Crystals of space group Pm: density, formation energy and volume per atom

For 12 crystals of space group Pm, the density, formation energy and volume per atom shown below come from calculations with PBE, run in the unnamed plane-wave code.

| crystal | density (g/cm³) | formation energy (eV/atom) | volume per atom (Å³) |
|---|---|---|---|
| Al3Ga2InTe4S4 | 4.43 | −0.45 | 26.1 |
| Mg3Zn4CdO8 | 4.67 | −1.81 | 12.8 |
| ZnCd7TeSe3S4 | 5.03 | −0.62 | 27.8 |
| HfTi7Si8 | 5.03 | −0.77 | 15.2 |
| AlIn5Sb4N2 | 5.68 | 0.13 | 27.2 |
| SiGe2SnO8 | 5.83 | −1.77 | 10.0 |
| ZnSnN2 | 6.26 | 0.16 | 14.1 |
| Ti2IrMoSi4 | 7.13 | −0.51 | 14.5 |
| Zr4Pd3PtSi4 | 8.27 | −1.06 | 16.6 |
| NiPd2PtGe4 | 9.84 | −0.41 | 16.0 |
| TiPt3Si4 | 9.96 | −0.61 | 15.5 |
| PdIr3Si2Ge2 | 11.93 | −0.52 | 15.4 |

- Whatever connection there may be between formation energy and density, it does not show up in these numbers.
- Looking at density alone, PdIr3Si2Ge2 leads with 11.93 g/cm³, and Al3Ga2InTe4S4 trails with 4.43 g/cm³.
- Among the 3 crystals that contain palladium, the mean density is 10.01 g/cm³. For all the others it is 6.00 g/cm³.